We calculated the volume per atom and density of 9 crystals of space group Pnma with MACE-MPA-0, using MACE 0.3.16. The results are shown in the table below.

```
crystal  volume per atom (Å³)  density (g/cm³)
AlHO2                     7.6              3.3
CoSi                     11.6              6.2
CaRuO3                   11.7              5.4
CaH2                     12.0              1.9
LaScO3                   13.5              5.7
PbZrO3                   14.6              7.9
PdSi                     14.7              7.6
SnSeO5                   17.5              3.8
YAl3Ni                   17.6              4.3
```

In this table, the volume per atom and the density do not seem to be related in any clear way. Density can be written as the mean atomic mass divided by the volume per atom. When we use u for the mass and Å³ for the volume, the factor 1.6605 turns this ratio into g/cm³. Among these crystals, the volume per atom is largest for YAl3Ni, where it reaches 17.6 Å³. It is smallest for AlHO2, at 7.6 Å³.